**Crystals of space group Pm that contain nitrogen: band gaps**

The table lists the band gaps of 8 crystals of space group Pm that contain nitrogen, calculated with AM05 in SIESTA 5.4.2. Each structure was first relaxed with PBE. The column of mean atomic mass is taken from the formula alone.

| crystal | mean atomic mass (u) | band gap (eV) |
|---|---|---|
| Al3BN4 | 18.47 | 4.2 |
| Si5GeN8 | 23.22 | 3.8 |
| Al2GaBN4 | 23.82 | 3.3 |
| ZrSi5N8 | 24.55 | 2.4 |
| Si2GeN4 | 26.40 | 3.6 |
| HfSi5N8 | 30.78 | 2.7 |
| Si5PbN8 | 32.83 | 1.6 |
| Al2Ga2AsPN2 | 40.91 | 0.0 |

In most pairs of crystals, the one with the larger band gap has the lower mean atomic mass. Compare Si2GeN4 and Al2GaBN4: the band gap is 3.6 eV against 3.3 eV, so larger for Si2GeN4, but the mean atomic mass of Si2GeN4, 26.40 u, is higher than the 23.82 u of Al2GaBN4. The largest band gap belongs to Al3BN4 (4.2 eV), the smallest to Al2Ga2AsPN2 (0.0 eV).

As usual for AM05, band gaps are likely smaller than measured values.